A look at the band gaps of crystals of space group P4/mmm that contain chlorine

For this comparison I took 10 crystals of space group P4/mmm that contain chlorine and calculated their band gaps with HSEsol, using VASP. Before these calculations, I had relaxed the crystal structures with PBEsol. I include the mean atomic mass for reference. It depends only on the formula.

| crystal | mean atomic mass (u) | band gap (eV) |
|---|---|---|
| Li4BN2Cl | 13 | 3.4 |
| Na4BN2Cl | 21 | 2.0 |
| Cu4BN2Cl | 41 | 0.4 |
| Rb2ScAgCl6 | 54 | 3.1 |
| Rb2ClF | 56 | 6.6 |
| Cs4TiSnCl12 | 62 | 3.7 |
| Cs2ScAgCl6 | 63 | 3.3 |
| Cs4SnPbCl12 | 71 | 2.8 |
| In4BrCl3 | 81 | 1.3 |
| Tl2BrCl | 131 | 2.5 |

Knowing the mean atomic mass of a crystal in this table does not help much in guessing its band gap. If I sort the table by band gap, Rb2ClF comes out on top at 6.6 eV and Cu4BN2Cl at the bottom at 0.4 eV.